This table covers 7 films with (010) faces. For each, it gives the work function and net spin moment per atom, calculated with PBEsol in Quantum ESPRESSO 7.5.

```
crystal          crystal structure                     film  work function (eV)  net moment per atom (μB)
Nb5Mn3Fe2(010)                   –  11 Å, Fe at the surface                4.33                     0.380
Mn3AuPd2(010)                 Cmmm                   12.0 Å                4.46                     2.167
MnFeCo2(010)                  Imm2                    6.0 Å                4.85                     2.347
NbFeO4(010)                   Cmmm                   13.4 Å                6.07                     0.825
Zr2Ti2CrN5(010)               Immm                    6.5 Å                3.09                     0.277
TiTaO4(010)                   Cmmm                   13.5 Å                4.28                     0.118
Nb2CrCN2(010)                 Imm2                    6.5 Å                3.61                     0.351
```

NbFeO4(010) has the largest work function, 6.07 eV. Zr2Ti2CrN5(010) has the smallest work function, 3.09 eV. The work function largely follows the net spin moment per atom. Crystals with a larger net spin moment per atom mostly show a larger work function. Mn3AuPd2(010) and NbFeO4(010) go against this trend. The net spin moment per atom of Mn3AuPd2(010) is larger (2.167 μB against 0.825 μB). Yet its work function is smaller: 4.46 eV against 6.07 eV. For the 3 crystals that contain iron, the work function averages 5.08 eV. The remaining crystals average 3.86 eV.